## Results for crystals of three elements: density, shear modulus and transverse speed of sound

Calculations with PW91 in GPAW gave the density, shear modulus and transverse speed of sound of 10 crystals of three elements. These values are collected in the table. The mean atomic mass comes from the formula alone. No calculation is needed for it.

| crystal | structure | density (g/cm³) | shear modulus (GPa) | transverse speed of sound (km/s) | mean atomic mass (u) |
|---|---|---|---|---|---|
| Na2HF | P4/mmm | 2.06 | 24.4 | 3.44 | 16.5 |
| Ga3AlAs4 | P-43m | 4.67 | 40.2 | 2.93 | 67.0 |
| Al4SbAs3 | P-43m | 3.77 | 36.7 | 3.12 | 56.8 |
| MgZnO2 | P4/mmm | 5.13 | 90.2 | 4.19 | 30.4 |
| CaSnO3 | cubic perovskite | 5.17 | 84.7 | 4.05 | 41.4 |
| GaAlAs2 | P-4m2 | 4.32 | 40.2 | 3.05 | 61.6 |
| GaAl3As4 | P-43m | 3.96 | 40.2 | 3.18 | 56.3 |
| Na4H3F | Pm-3m | 1.74 | 21.5 | 3.52 | 14.2 |
| Na4HF3 | Pm-3m | 2.39 | 27.4 | 3.38 | 18.7 |
| BaSnO3 | cubic perovskite | 6.97 | 91.2 | 3.62 | 60.8 |

Where the density is higher, the shear modulus is mostly higher too. Check CaSnO3 and MgZnO2 for yourself. CaSnO3 has the higher density (5.17 g/cm³, against 5.13 g/cm³ for MgZnO2), yet its shear modulus (84.7 GPa) is lower than that of MgZnO2 (90.2 GPa). Split the table in two. The 3 crystals that contain oxygen average 88.7 GPa in shear modulus. The others average 32.9 GPa.

PW91 tends to overestimate volumes a little. This makes the densities slightly low.